**Table of density and volume per atom for crystals of three elements**

The table lists the density and volume per atom of 16 crystals of three elements, calculated with PBEsol in the unnamed plane-wave code. Unlike the calculated properties, the mean atomic mass requires nothing beyond the formula.

```
crystal	mean atomic mass (u)	density (g/cm³)	volume per atom (Å³)
MnCrB2 (I-4m2)	32	6.6	8.073
Co3Ni4Si4 (P3m1)	48	7.2	11.018
Fe4Ni7Pt5 (P-4m2)	101	13.6	12.270
TiNiSi (P-62m)	45	5.8	12.868
BaTiF6 (R-3m)	37	4.4	14.126
Pt2SiGe (Pmn2_1)	123	13.1	15.531
PdPt3Ge4 (Pm)	123	12.7	16.098
Zr4CoIr7 (C2/m)	147	15.2	16.113
Ta3NbO10 (Amm2)	57	5.5	17.233
LiIn2Ag (P4/mmm)	86	7.4	19.376
AgAuSn (R3m)	141	11.9	19.648
SiGe3O8 (P3m1)	31	2.6	19.889
Zn4Se3S (Cm)	66	5.1	21.549
In6AsP5 (P3m1)	77	4.9	25.831
La11In9Ni4 (Cmmm)	117	7.4	25.969
Ca2LiPt (R3m)	71	4.4	26.783
```

The density ranges from 2.6 g/cm³ for SiGe3O8 to 15.2 g/cm³ for Zr4CoIr7. Sorted by density, the crystals fall roughly into the same order by mean atomic mass. A higher density usually comes with a higher mean atomic mass. The tendency does not hold for MnCrB2 and Ca2LiPt. The density of MnCrB2, 6.6 g/cm³, is higher than that of Ca2LiPt, 4.4 g/cm³, but its mean atomic mass, 32 u, is lower than the 71 u of Ca2LiPt. Although its atoms are heavier on average, Ca2LiPt is the less dense of the two. Its atoms take up more room, 26.783 Å³ compared with 8.073 Å³ for MnCrB2. Since density is mean atomic mass over volume per atom, this difference in volume decides the result.